### Band gap, density and mean nearest-neighbour distance of crystals of space group I4/mmm that contain silicon

The following table contains calculated values of the band gap, density and mean nearest-neighbour distance for 7 crystals of space group I4/mmm that contain silicon. The calculations were carried out in VASP with optB86b-vdW.

```
crystal   band gap (eV)  density (g/cm³)  mean nearest-neighbour distance (Å)
Ca2SiO4            4.35              3.8                                1.946
Li2SiN2            0.78              1.7                                1.790
Si                 0.28              2.2                                2.348
ThTc2Si2           0.00              9.1                                2.597
WSi2               0.00              9.8                                2.606
Pt2Si              0.00             14.8                                2.481
Si2Sn              0.00              4.9                                2.686
```

Si2Sn is found to have the largest mean nearest-neighbour distance in the table (2.686 Å), while Li2SiN2 has the smallest (1.790 Å). A larger band gap tends to go with a smaller mean nearest-neighbour distance in this table. This does not hold for Ca2SiO4 and Li2SiN2. The band gap of Ca2SiO4 is larger (4.35 eV against 0.78 eV), but its mean nearest-neighbour distance is larger (1.946 Å against 1.790 Å).